### Ionisation energy, minimum direct gap and mean nearest-neighbour distance of single layers that contain fluorine

The values in this table are calculated ionisation energy, minimum direct gap and mean nearest-neighbour distance for 7 single layers that contain fluorine, obtained with rev-vdW-DF2 as implemented in Quantum ESPRESSO.

| crystal | ionisation energy (eV) | minimum direct gap (eV) | mean nearest-neighbour distance (Å) |
|---|---|---|---|
| SrBiS2F | 5.40 | 0.846 | 2.5636 |
| BaSnF4 | 5.78 | 4.492 | 2.3420 |
| TlF | 5.94 | 3.605 | 2.4583 |
| BaSn2PbF8 | 6.25 | 4.335 | 2.2325 |
| TlGeF3 | 6.46 | 4.373 | 2.0661 |
| ZrSnF6 | 7.13 | 4.935 | 2.0753 |
| PbBrF | 7.32 | 3.406 | 2.7540 |

The mean nearest-neighbour distance and the minimum direct gap tend to move in opposite directions: a larger mean nearest-neighbour distance usually goes with a smaller minimum direct gap. The tendency does not hold for BaSnF4 and BaSn2PbF8. Although the mean nearest-neighbour distance of BaSnF4, 2.3420 Å, is larger than that of BaSn2PbF8, 2.2325 Å, its minimum direct gap of 4.492 eV is larger than the 4.335 eV of BaSn2PbF8. At 4.935 eV, the minimum direct gap of ZrSnF6 is the largest in the table. The smallest is that of SrBiS2F, at 0.846 eV.